For 18 crystals that contain tin, the mean nearest-neighbour distance and density given here were calculated with PBEsol, using VASP. The column giving the mean atomic mass follows from the formula and therefore carries no computational uncertainty.

```
crystal                mean nearest-neighbour distance (Å)  density (g/cm³)  mean atomic mass (u)
MgSnH3 (Cmcm)                                        2.016             4.01                    29
AgSnF6 (P-1)                                         2.002             4.71                    43
Si7Ge2Sn (R3m)                                       2.386             3.51                    46
Si3Sn (I-42d)                                        2.549             4.68                    51
CdSnO3 (R3c)                                         2.088             7.42                    56
Si2Sn (Cm)                                           2.431             3.98                    58
GeSn3C4 (P-43m)                                      2.074             6.66                    60
Rb4SnS4 (P-43m)                                      2.816             3.29                    65
NiCu2Sn (Amm2)                                       2.564             9.51                    76
Mg4SnTe4Se (R3m)                                     2.918             5.17                    81
Rb2GeSnBr6 (P4/mmm)                                  2.984             3.95                    84
Ru2SiSn (P2_1)                                       2.470             9.65                    87
TiPdSn (half-Heusler)                                2.654             7.87                    91
CaSn2PbSe6 (P4/mmm)                                  2.816             5.60                    96
CuAg2Sn (Pm)                                         2.766             9.83                    99
InAgSn (Amm2)                                        2.981             8.43                   114
SnPb2TeSe2 (Imm2)                                    3.029             7.70                   136
AgAu4Sn (P-6m2)                                      2.736            15.53                   169
```

Among the crystals listed, SnPb2TeSe2 has the largest mean nearest-neighbour distance, at 3.029 Å, and AgSnF6 the smallest, at 2.002 Å. In general, a larger mean nearest-neighbour distance goes together with a higher mean atomic mass in this set, although the relation is not strict. An exception is Rb2GeSnBr6 compared with AgAu4Sn: its mean nearest-neighbour distance is larger, 2.984 Å against 2.736 Å, yet its mean atomic mass, 84 u, is lower than the 169 u of AgAu4Sn.